Calculated Debye temperature, elastic constant C13, mean nearest-neighbour distance and elastic constant C11 for crystals that contain potassium

The following Debye temperature, elastic constant C13, mean nearest-neighbour distance and elastic constant C11 of 10 crystals that contain potassium were calculated with the unnamed plane-wave code at the PBE level.

```
crystal	structure	elastic Debye temperature (K)	C13 (GPa)	mean nearest-neighbour distance (Å)	C11 (GPa)
RbKSn2O3	R-3m	246.04	4.09	2.3606	72
K6BiAs	P4/mmm	147.79	11.12	3.6411	26
KBa4Bi3O	I4/mcm	156.55	14.28	2.9295	43
K2NiO2	I4/mmm	280.11	17.65	2.1191	40
KPd2As2	P4/mmm	212.53	24.81	2.7399	108
K2IrMoO6	P4/mmm	570.99	71.50	2.1090	315
K2RuMoO6	P4/mmm	657.78	72.12	2.1002	347
KLaHf2O6	P4/mmm	477.86	92.69	2.2270	307
KLaZr2O6	P4/mmm	540.00	93.79	2.2382	285
KLaNb2O6	P4/mmm	536.67	96.38	2.1834	334
```

The mean nearest-neighbour distance tends to run against the Debye temperature: a higher Debye temperature usually comes with a smaller mean nearest-neighbour distance. The tendency does not hold for KLaZr2O6 and K2NiO2. With a higher Debye temperature (540.00 K against 280.11 K), KLaZr2O6 still has a larger mean nearest-neighbour distance (2.2382 Å against 2.1191 Å).